Calculated formation energy and lattice parameter a of crystals of space group Im-3m that contain copper

Calculations with MACE-MPA-0 in MACE 0.3.16 have given us the formation energy and lattice parameter a of 8 crystals of space group Im-3m that contain copper, which are set out in the table below.

```
crystal	formation energy (eV/atom)	a (Å)
Sc4Al3Cu	-0.40	6.715
Al4NiCu3	-0.29	5.889
Sc4AlCu3	-0.31	6.563
NiCu7	0.04	5.755
V7Cu	0.04	5.936
Al4Ni3Cu	-0.55	5.807
Ti3AlCu4	-0.08	6.109
Ca3Cu8	-0.12	9.133
```

We see no clear relation between the formation energy and the lattice parameter a in this table. On average, the formation energy is -0.33 eV/atom among the 5 crystals that contain aluminium, compared with -0.01 eV/atom among the rest of the table.